This table covers 6 crystals with the rutile structure. Its columns hold the volume per atom and heat capacity at 300 K, which we obtain from PBEsol calculations in Quantum ESPRESSO.

| crystal | volume per atom (Å³) | isobaric heat capacity at 300 K (J/(K·mol of atoms)) |
|---|---|---|
| MgH2 | 10.023 | 12.09 |
| SiO2 | 7.865 | 14.18 |
| GeO2 | 9.394 | 17.46 |
| SnO2 | 12.241 | 18.84 |
| MgF2 | 10.975 | 20.52 |
| ZnF2 | 11.585 | 21.84 |

The volume per atom and the heat capacity at 300 K mostly go up together in this table. MgH2 and SiO2 break the tendency. The volume per atom is larger for MgH2 (10.023 Å³, against 7.865 Å³), while the heat capacity at 300 K is lower for MgH2 (12.09 J/(K·mol of atoms), against 14.18 J/(K·mol of atoms)). The heat capacity at 300 K is highest for ZnF2 and lowest for MgH2: 21.84 J/(K·mol of atoms) against 12.09 J/(K·mol of atoms). In the series SiO2 14.18 J/(K·mol of atoms), GeO2 17.46 J/(K·mol of atoms), SnO2 18.84 J/(K·mol of atoms), one element moves down a group, and the heat capacity at 300 K rises at each step.